## Degree of spin polarisation near the Fermi level, density of states near the Fermi level and net spin moment per atom of selected crystals of two elements

Here are degree of spin polarisation near the Fermi level, density of states near the Fermi level and net spin moment per atom of 9 crystals of two elements. Every number comes from an optB88-vdW calculation in VASP 6.6.1. All calculations use structures relaxed previously with PBEsol.

```
crystal   structure  degree of spin polarisation (%)  DOS within 0.2 eV of the Fermi level (states/eV per atom)  net moment per atom (μB)
Co3Au    Cu3Au type                             73.6                                                        1.0                      1.23
CoPd        WC type                             74.7                                                        1.0                      1.06
CrAu7         Fm-3m                             23.8                                                        0.3                      0.55
NiPd           C2/m                             70.4                                                        1.5                      0.50
MnSi          P2_13                             39.7                                                        0.7                      0.46
FeAu7         Fm-3m                             66.1                                                        0.9                      0.38
VCo2           Immm                             34.3                                                        1.5                      0.35
TiAg3      P6_3/mmc                             26.1                                                        1.0                      0.27
MnSi      NiAs type                              6.1                                                        1.0                      0.07
```

The net spin moment per atom of Co3Au is the largest in the set (1.23 μB), and that of MnSi (NiAs type) is the smallest (0.07 μB). Net spin moment per atom tends to follow degree of spin polarisation near the Fermi level: the entries with a higher degree of spin polarisation near the Fermi level mostly show a larger net spin moment per atom.

FeAu7 goes against this: its degree of spin polarisation near the Fermi level is higher than that of CrAu7 (66.1 % against 23.8 %), yet its net spin moment per atom is smaller (0.38 μB against 0.55 μB). 3 of the crystals contain cobalt. Their mean net spin moment per atom is 0.88 μB, compared with 0.37 μB for the rest.